**Maximum gap near the Fermi level and distance to the site's neighbours for a set of point defects in crystals that contain tungsten**

For each of 8 point defects in crystals that contain tungsten, the table lists the maximum gap near the Fermi level and distance to the site's neighbours. These are computed values, obtained with r2SCAN+rVV10 as implemented in VASP 6.6.1.

```
crystal     crystal structure                      defect  max. gap near the Fermi level (eV)  mean distance to neighbours (Å)
W2TeSe3                  P3m1                    16.7% Sb                                 0.9                             2.78
WMo3Te6Se2                 Pm                    8.33% Bi                                 0.8                             2.87
WMo3Te7Se                P3m1                    4.76% Sb                                 0.6                             2.77
WMoTeSe3                 P3m1  Ta-doped, cell of 24 atoms                                 0.6                             2.57
W3MoSe8                  Pmm2                    12.5% Br                                 0.4                             2.66
W2Te2SeS                 P3m1  Bi-doped, cell of 24 atoms                                 0.4                             2.87
WTe2                 P6_3/mmc  Sn-doped, cell of 24 atoms                                 0.4                             2.90
WSe2                 P6_3/mmc  Pt-doped, cell of 24 atoms                                 0.4                             2.56
```

Knowing the distance to the site's neighbours of a crystal in this table tells little about its maximum gap near the Fermi level. Compare W2TeSe3 with 16.7% Sb and WMo3Te7Se with 4.76% Sb. Their distance to the site's neighbours is close (2.78 Å against 2.77 Å), their maximum gap near the Fermi level is not (0.9 eV against 0.6 eV).